**Films with (001) faces that contain arsenic: mean nearest-neighbour distance, density of states near the Fermi level and work function**

Below are the mean nearest-neighbour distance, density of states near the Fermi level and work function of 9 films with (001) faces that contain arsenic. All values were calculated at the PBEsol level with VASP 6.6.1.

| crystal | crystal structure | film | mean nearest-neighbour distance (Å) | DOS within 0.2 eV of the Fermi level (states/eV per atom) | work function (eV) |
|---|---|---|---|---|---|
| Y2Al3AsP(001) | – | 14 Å, P at the surface | 2.659 | 0.34 | 3.54 |
| Y2Al3BiAs(001) | – | 14 Å, Bi at the surface | 2.797 | 0.35 | 3.86 |
| AlIn2As3(001) | – | 8 Å, In at the surface | 2.628 | 0.41 | 4.39 |
| Pt2SbAs3(001) | – | 11 Å, Sb at the surface | 2.516 | 0.44 | 4.20 |
| Pt2As3P(001) | – | 11 Å, P at the surface | 2.452 | 0.45 | 4.93 |
| Pt2BiAs3(001) | – | 11 Å, Bi at the surface | 2.529 | 0.49 | 3.85 |
| Fe2Ni3As10(001) | – | 9 Å, Fe at the surface | 2.273 | 0.56 | 4.70 |
| NiAs2(001) | Pnnm | 3.6 Å | 2.245 | 0.76 | 5.14 |
| LiCoAs(001) | P4/nmm | 6.1 Å | 2.437 | 0.79 | 3.01 |

As a rule, though not without exceptions, a larger mean nearest-neighbour distance goes together with a lower density of states near the Fermi level in this table. This does not hold for Y2Al3BiAs(001) and Y2Al3AsP(001). Although the mean nearest-neighbour distance of Y2Al3BiAs(001) is larger (2.797 Å compared with 2.659 Å), its density of states near the Fermi level is higher (0.35 states/eV per atom compared with 0.34 states/eV per atom). Although the mean nearest-neighbour distance is almost identical for Pt2As3P(001) (2.452 Å) and LiCoAs(001) (2.437 Å), the density of states near the Fermi level differs markedly: 0.45 states/eV per atom against 0.79 states/eV per atom.